**Calculated effective hole mass and band gap of crystals that contain phosphorus**

Calculated values of effective hole mass and band gap for 13 crystals that contain phosphorus follow. Method: LDA. Program: Quantum ESPRESSO. Structures had been relaxed with PBE before these calculations.

| crystal | structure | hole mass (mₑ) | band gap (eV) |
|---|---|---|---|
| B3P2N | P3m1 | 0.364 | 0.4 |
| Al3BP2N2 | Pm | 0.413 | 0.5 |
| AlBP2 | Pm | 0.355 | 0.5 |
| Al3GaP2N2 | Pm | 0.428 | 0.6 |
| Ga5As2P3 | R3m | 0.116 | 0.6 |
| AlGa2As2P | I-4m2 | 0.134 | 0.9 |
| Al3AsP2 | Pmm2 | 0.410 | 1.2 |
| Al4AsP3 | Amm2 | 0.290 | 1.2 |
| Al2AsP | R3m | 0.261 | 1.3 |
| Al3As2P | I-4m2 | 0.248 | 1.4 |
| GaAlP2 | P-4m2 | 0.261 | 1.5 |
| B3P2N | Cmc2_1 | 0.561 | 1.7 |
| B3PN2 | Cmc2_1 | 0.734 | 2.9 |

Across these crystals, band gap and effective hole mass vary without a clear connection. The largest band gap belongs to B3PN2 (2.9 eV), the smallest band gap to B3P2N (P3m1) (0.4 eV).